# Values of change in volume per atom and distance to the site's neighbours for a set of point defects in crystals that contain molybdenum

This table lists the change in volume per atom and distance to the site's neighbours of 21 point defects in crystals that contain molybdenum. All values were calculated with PBEsol in the unnamed code.

| crystal | crystal structure | defect | change in volume (%) | mean distance to neighbours (Å) |
|---|---|---|---|---|
| MoPbO4 | I4_1/a | Nb-doped, cell of 24 atoms | −2.9 | 1.866 |
| BaMoO3 | cubic perovskite | 25% K | −1.7 | 2.831 |
| MoP | P6_3/mmc | 6.25% C | −1.6 | 2.288 |
| TiNb2Mo3 | P4/mmm | Cr-doped, cell of 24 atoms | −1.5 | 2.691 |
| MoSiSn | P3_212 | 11.1% Al | −1.4 | 2.696 |
| Co3Mo | P6_3/mmc | Mn-doped, cell of 24 atoms | −1.3 | 2.479 |
| ZrTi3Mo4Si8 | C2 | Fe-doped, cell of 32 atoms | −1.3 | 2.700 |
| Ir3Mo | P6_3/mmc | Cu-doped, cell of 24 atoms | −0.5 | 2.709 |
| TiAl4Mo | C2/m | W-doped, cell of 24 atoms | 0.0 | 2.802 |
| AlMoB | Cmcm | 5.56% W | 0.0 | 2.343 |
| BaMoO4 | I4_1/a | W-doped, cell of 24 atoms | 0.1 | 1.786 |
| MoN | P6_3mc | 4.17% O | 0.2 | 2.220 |
| TaMo3N4 | C2/m | 16.7% W | 0.2 | 2.173 |
| Al8Mo3 | C2/m | In-doped, cell of 33 atoms | 1.3 | 2.817 |
| WMo7N8 | P-6m2 | 12.5% B | 1.5 | 2.213 |
| VMoN2 | P-6m2 | Sn-doped, cell of 32 atoms | 2.0 | 2.298 |
| Hf2WMoO10 | Cm | 10% N | 2.7 | 2.080 |
| Mo6SbS8 | R-3 | 12.5% Cl | 2.7 | 2.519 |
| W2Mo3Si3 | Ibam | 8.33% Bi | 3.1 | 2.706 |
| Mo2C | P-31m | Si-doped, cell of 27 atoms | 3.2 | 2.445 |
| WMoC | P2_12_12 | 12.5% P | 3.6 | 2.296 |

Which crystal has the largest distance to the site's neighbours? It is BaMoO3 with 25% K, at 2.831 Å. The smallest belongs to W-doped BaMoO4, at 1.786 Å. Now compare change in volume per atom and distance to the site's neighbours. In this table there is no clear relation between them. Compare two groups. Group one: the 3 crystals that contain titanium, with a mean distance to the site's neighbours of 2.731 Å. Group two: the rest, with 2.376 Å.